Here are 20 crystals that contain cobalt with their Debye temperature and longitudinal speed of sound, calculated with SevenNet-0 using SevenNet.

| crystal | elastic Debye temperature (K) | longitudinal speed of sound (km/s) |
|---|---|---|
| Mn2Fe2Co3Pt7 (P4mm) | 251 | 3.2 |
| CoCu7 (P-6m2) | 269 | 4.4 |
| Ba2CoReO6 (Fm-3m) | 287 | 4.4 |
| Co2NiPt3 (C2/m) | 301 | 4.6 |
| Co2CuRu (C2/m) | 278 | 4.8 |
| Ti3CoPd2Ge3 (Amm2) | 283 | 4.8 |
| Ti2FeCoSb2 (R3m) | 304 | 4.8 |
| TaCo5IrMo (Amm2) | 292 | 4.9 |
| Al3CoNiPt (P4mm) | 257 | 4.9 |
| TaNbCo4 (P-6m2) | 309 | 5.1 |
| Cd2Co6CN (P4/mmm) | 406 | 5.3 |
| TiTaNb2Co8 (P3m1) | 323 | 5.4 |
| Zr3Co3SiGe2 (P-6) | 348 | 5.4 |
| FeCo2Ni (P4mm) | 417 | 5.4 |
| InFe2Co4Ge (R-3m) | 321 | 5.5 |
| FeCo2MoP2 (P-62m) | 353 | 5.5 |
| NbCo6Mo (P-6m2) | 346 | 5.7 |
| MnCoAs2P2 (P2/m) | 371 | 6.0 |
| Al6Co2NiRu3 (P-3m1) | 394 | 6.2 |
| Ti3Co3Si2Ge (P-62m) | 416 | 6.3 |

Crystals with a higher Debye temperature mostly have a higher longitudinal speed of sound as well, though not in every case. Cd2Co6CN and NbCo6Mo go the other way. The Debye temperature is 406 K for Cd2Co6CN and 346 K for NbCo6Mo, so higher for Cd2Co6CN, but the longitudinal speed of sound of Cd2Co6CN is lower, 5.3 km/s against 5.7 km/s. Of all the crystals here, FeCo2Ni has the highest Debye temperature (417 K) and Mn2Fe2Co3Pt7 the lowest (251 K).